# Calculated band gap and ionisation energy of films that contain arsenic

Calculations with r2SCAN, run in VASP 6.6.1, provide the band gap and ionisation energy of the 7 films that contain arsenic listed below. The crystal structures used in these calculations had previously been relaxed with LDA.

| crystal | crystal structure | film | band gap (eV) | ionisation energy (eV) |
|---|---|---|---|---|
| Al2AsP(11-20) | P3m1 | 3.9 Å | 2.43 | 6.1 |
| Al3As2P(100) | I-4m2 | 3.9 Å | 2.30 | 6.0 |
| GaAs(10-10) | – | 10 Å, As at the surface | 1.35 | 5.1 |
| B5As2P3(110) | – | 8 Å, As at the surface | 0.65 | 5.4 |
| Ga3SbAs2(10-10) | – | 10 Å, Sb at the surface | 0.43 | 4.3 |
| AlGa4As5(010) | Cm | 6.0 Å | 0.41 | 5.3 |
| PdAs2(001) | Pa-3 | 6.0 Å | 0.23 | 5.1 |

- As a rule, those crystals whose band gap is larger also have an ionisation energy that is higher.
- An exception is GaAs(10-10) compared with AlGa4As5(010). Its band gap is larger: 1.35 eV versus 0.41 eV. Its ionisation energy is lower: 5.1 eV versus 5.3 eV.
- The extremes of the band gap in this set are Al2AsP(11-20), at 2.43 eV, and PdAs2(001), at 0.23 eV, the former being the largest and the latter the smallest.
- For the 3 crystals that contain phosphorus, the band gap averages 1.79 eV. The other crystals have a mean value of 0.60 eV.